## Computed Poisson's ratio and shear modulus in a set of crystals of space group P-4m2

Listed here are 16 crystals of space group P-4m2 together with their Poisson's ratio and shear modulus. The values were computed with MACE-MPA-0 in MACE.

| crystal | Poisson's ratio | shear modulus (GPa) |
|---|---|---|
| Ni3Ag3Sn2 | 0.397 | 24.5 |
| Ge3C | 0.370 | 37.4 |
| Nb2Al3Co3 | 0.364 | 44.6 |
| WGeC2 | 0.357 | 65.2 |
| Hf4TiSi2SnO16 | 0.356 | 64.2 |
| TaNb2Co8Mo | 0.349 | 77.6 |
| Cd2TeSe | 0.343 | 12.7 |
| Mn2Ni3Ag3 | 0.341 | 43.9 |
| RbMgScN2 | 0.335 | 17.5 |
| Nb2Co8CuMo | 0.332 | 77.8 |
| MgCd3Cu8 | 0.323 | 35.5 |
| GaInAs2 | 0.307 | 24.6 |
| AlInSbP | 0.307 | 25.7 |
| Cs2Sr2Br3Cl3 | 0.297 | 9.1 |
| Mn2Ni3Rh3 | 0.282 | 99.0 |
| MnCo3Ni3Pt | 0.268 | 101.5 |

Of all entries, MnCo3Ni3Pt has the highest shear modulus (101.5 GPa) and Cs2Sr2Br3Cl3 the lowest (9.1 GPa). In this table the shear modulus and the Poisson's ratio show no clear relation. Ni3Ag3Sn2 and GaInAs2 have nearly the same shear modulus (24.5 GPa and 24.6 GPa) but clearly different values of Poisson's ratio (0.397 and 0.307).